We calculated the band gap and electron affinity of 11 films that contain aluminium. The method was r2SCAN+D4, and the program was the unnamed code.

```
crystal          crystal structure    film  band gap (eV)  electron affinity (eV)
AlN(11-20)                wurtzite   4.7 Å            2.6                   2.913
Al2BN3(100)                 Cmc2_1  13.4 Å            3.3                   1.674
LaAlO3(11-20)                 R-3c   5.4 Å            4.2                   1.772
Al2Ga2SiO8(001)               C2/m  14.9 Å            2.4                   4.415
AlGaAsP(010)                    Cm  11.8 Å            1.4                   4.197
GaAlAs2(11-20)                P3m1   8.0 Å            1.8                   3.802
AlGaIn2P4(010)                  Cm  10.1 Å            1.4                   4.206
Sr3Al2O6(101)               I4/mmm   3.7 Å            3.2                   1.830
Li3Al2GaO6(010)               C2/m  12.8 Å            4.2                   2.059
AlP(10-10)                wurtzite   6.7 Å            2.2                   3.813
GaAlP2(11-20)                 P3m1  11.7 Å            1.9                   3.947
```

Split the table in two. The 4 crystals that contain oxygen have a mean band gap of 3.5 eV. The remaining ones average 2.1 eV. The band gap and the electron affinity tend to move in opposite ways. A larger band gap usually comes with a smaller electron affinity. GaAlAs2(11-20) and Al2Ga2SiO8(001) are a counterexample. With 2.4 eV against 1.8 eV, Al2Ga2SiO8(001) has the larger band gap. But its electron affinity is larger: 4.415 eV, against 3.802 eV for GaAlAs2(11-20).